# Computed density, volume per atom and minimum direct gap of crystals that contain tin

Here we turn to 13 crystals that contain tin. Their density, volume per atom and minimum direct gap, as listed in the table, come from calculations with PBE+D3(BJ) performed in CP2K. The column for mean atomic mass stands apart from the others, being derived from the formula rather than calculated.

| crystal | structure | mean atomic mass (u) | density (g/cm³) | volume per atom (Å³) | minimum direct gap (eV) |
|---|---|---|---|---|---|
| Sn2Se3S | P3m1 | 84.4 | 5.62 | 24.945 | 0.675 |
| SnSeS | C2/m | 76.6 | 5.24 | 24.266 | 0.850 |
| SiSn | P-6m2 | 73.4 | 4.46 | 27.317 | 0.211 |
| Sn2SeS3 | Imm2 | 68.8 | 4.70 | 24.290 | 0.582 |
| Mg2SnSe3 | Immm | 67.4 | 4.86 | 22.996 | 1.072 |
| Sn3SeS5 | P3m1 | 66.2 | 4.77 | 23.017 | 1.060 |
| CdSnO2 | I4mm | 65.8 | 5.78 | 18.887 | 0.959 |
| SnS2 | I-42d | 60.9 | 3.84 | 26.355 | 1.540 |
| ZnSnO2 | I4mm | 54.0 | 5.40 | 16.615 | 1.249 |
| GeSnS4 | P2/m | 53.3 | 4.23 | 20.900 | 0.941 |
| MgSnO3 | R-3 | 38.2 | 5.41 | 11.736 | 2.492 |
| SnSiO4 | P2 | 35.1 | 4.23 | 13.786 | 2.098 |
| SnSiO4 | F222 | 35.1 | 3.40 | 17.141 | 2.582 |

- Where the volume per atom is larger, the mean atomic mass is usually higher too.
- Counter to this trend, the volume per atom of SnS2 (26.355 Å³) is larger than that of SnSeS (24.266 Å³), and yet the mean atomic mass of SnS2 (60.9 u) is lower than that of SnSeS (76.6 u).
- A mean volume per atom of 15.633 Å³ holds for the 5 crystals that contain oxygen, and one of 24.261 Å³ for all other entries.
- Within this set, SiSn shows the largest volume per atom and MgSnO3 the smallest.